The table below lists the mean nearest-neighbour distance, formation energy and density of 7 crystals that contain aluminium, calculated with PET-OMAD-S in UPET 0.3.1.

| crystal | structure | mean nearest-neighbour distance (Å) | formation energy (eV/atom) | density (g/cm³) |
|---|---|---|---|---|
| V3Al | Fm-3m | 2.594 | −0.0789 | 5.6 |
| Al2Cu5Rh | R-3m | 2.455 | −0.2432 | 8.0 |
| AlIn3As2P2 | R3m | 2.499 | −0.2569 | 4.8 |
| AlGaIn2As4 | P3m1 | 2.505 | −0.2572 | 5.1 |
| GaAlAs2 | I-42d | 2.456 | −0.3665 | 4.5 |
| AlGa2InP4 | P-42m | 2.390 | −0.3770 | 3.9 |
| BaAlGe | P-6m2 | 2.857 | −0.4850 | 4.8 |

V3Al has the highest formation energy in the table, −0.0789 eV/atom, and BaAlGe the lowest, −0.4850 eV/atom. There is a general tendency for the density and the formation energy to rise together, though not in every case. BaAlGe and GaAlAs2 go against this. The density of BaAlGe is higher (4.8 g/cm³ against 4.5 g/cm³), but its formation energy is lower than that of GaAlAs2 (−0.4850 eV/atom against −0.3665 eV/atom).